Listed: density of states near the Fermi level and lattice parameter c of 10 crystals of space group Pmn2_1. All values were calculated with r2SCAN in VASP.

```
crystal   DOS within 0.2 eV of the Fermi level (states/eV per atom)   c (Å)
CuAg2Pb                                                        0.27  5.9806
HfTiN                                                          0.43  5.0922
InPd2As                                                        0.28  6.3304
InPd2Bi                                                        0.41  5.7134
InPd2Sb                                                        0.26  6.4781
InPd2P                                                         0.26  6.1770
InCuAgSn                                                       0.34  7.2911
HfNiSi2                                                        0.26  5.1390
Pt2SiGe                                                        0.22  6.0404
Pd2SiSn                                                        0.23  6.2783
```

The lattice parameter c is of no clear help in judging the density of states near the Fermi level for these crystals. In the series InPd2P 0.26 states/eV per atom, InPd2As 0.28 states/eV per atom, InPd2Sb 0.26 states/eV per atom, InPd2Bi 0.41 states/eV per atom, one element is replaced by the next one down its group, but the density of states near the Fermi level does not change in one direction throughout. Split by whether they contain silicon, the crystals give mean densities of states near the Fermi level of 0.24 states/eV per atom (3 crystals) and 0.32 states/eV per atom (the rest).